# Point defects in crystals that contain oxygen, computed defect formation energy and maximum shift of a host atom

This table holds defect formation energy and maximum shift of a host atom for 14 point defects in crystals that contain oxygen, all calculated in MACE 0.3.16 at the MACE-MPA-0+D3(BJ) level.

```
crystal,crystal structure,defect,defect formation energy (eV),max. shift of a host atom (Å)
BaSrTi2O6,Cm,"Ti vacancy (site 2 of 2), cell of 29 atoms",14.15,0.22
LiTaO3,R3c,"Li-on-Ta antisite, cell of 40 atoms",12.72,0.18
BaSnO3,cubic perovskite,"Ba vacancy, cell of 39 atoms",8.51,0.13
AlGaO3,R-3,"O vacancy, cell of 39 atoms",6.09,0.49
BaSr2Ti3O9,P-3m1,"O vacancy (site 2 of 2), cell of 29 atoms",5.26,0.17
TiO2,C2/m,"Ti vacancy (6-fold site), cell of 35 atoms",4.43,0.60
Zn2CdO3,Cmc2_1,"Cd vacancy, cell of 23 atoms",4.13,0.36
SnPbO3,Cmcm,"Pb-on-Sn antisite, cell of 30 atoms",2.40,0.10
Bi2SO2,I4/mmm,"S-on-Bi antisite, cell of 25 atoms",2.28,0.59
LiInO2,P4/nmm,"In-on-Li antisite, +1.5% biaxial strain in the (001) plane, cell of 32 atoms",2.26,0.21
MgO,wurtzite,"O interstitial, cell of 49 atoms",1.03,0.73
Zn3CdO4,P3m1,"Cd-on-Zn antisite (site 2 of 3), cell of 32 atoms",0.98,0.19
GaInO3,R3c,"In-on-Ga antisite, cell of 40 atoms",0.97,0.14
Li3AsO4,Pmn2_1,"Li interstitial, cell of 33 atoms",-1.04,0.33
```

- At the top of the maximum shift of a host atom range is the O interstitial in MgO with 0.73 Å. At the bottom is the Pb-on-Sn antisite in SnPbO3 with 0.10 Å.
- Sorting by defect formation energy gives no recognisable pattern in maximum shift of a host atom.
- The S-on-Bi antisite in Bi2SO2 (2.28 eV) and the In-on-Li antisite in LiInO2 (2.26 eV) are close in defect formation energy, yet their maximum shift of a host atom is 0.59 Å and 0.21 Å.
- The 3 crystals that contain barium have a mean maximum shift of a host atom of 0.17 Å. The others average 0.36 Å.

Defects are neutral, and the pure elements serve as the source and sink for exchanged atoms.